Below you'll find 8 point defects in crystals that contain oxygen with their maximum gap near the Fermi level and maximum atomic spin moment. These are calculated values. The method was WC, run in Quantum ESPRESSO 7.5. I took structures that had already been relaxed with PBEsol.

| crystal | crystal structure | defect | max. gap near the Fermi level (eV) | max. spin moment of an atom (μB) |
|---|---|---|---|---|
| SiCO4 | P2_1 | Ga-doped, cell of 24 atoms | 5.20 | 0.169 |
| Hf3GeO8 | P-4m2 | Hf vacancy (site 2 of 2), cell of 23 atoms | 3.19 | 0.351 |
| La2Si3N4O3 | P-42_1m | 16.7% B | 2.42 | 0.121 |
| Ta3NbO10 | Amm2 | Nb interstitial, cell of 29 atoms | 2.13 | 0.328 |
| La2SO2 | P-3m1 | 25% As, +3% biaxial strain in the (0001) plane | 1.94 | 0.470 |
| Ga2O3 | C2/m | 25% Hg | 0.92 | 0.420 |
| Li2AlFeO4 | Pmn2_1 | Fe-on-Al antisite, cell of 32 atoms | 0.83 | 3.578 |
| Li2MgMn3O8 | R-3m | O vacancy (next to 1 Li and 3 Mn), cell of 27 atoms | 0.33 | 2.427 |

Ga-doped SiCO4 comes out with the largest maximum gap near the Fermi level, 5.20 eV. At the other end is the O vacancy in Li2MgMn3O8, with 0.33 eV. Crystals with a larger maximum gap near the Fermi level mostly have a smaller maximum atomic spin moment. It is a tendency, not a strict rule. Ga-doped SiCO4 is one case that doesn't fit. Its maximum gap near the Fermi level of 5.20 eV is larger than the 2.42 eV of La2Si3N4O3 with 16.7% B. Its maximum atomic spin moment of 0.169 μB is larger than the 0.121 μB of La2Si3N4O3 with 16.7% B.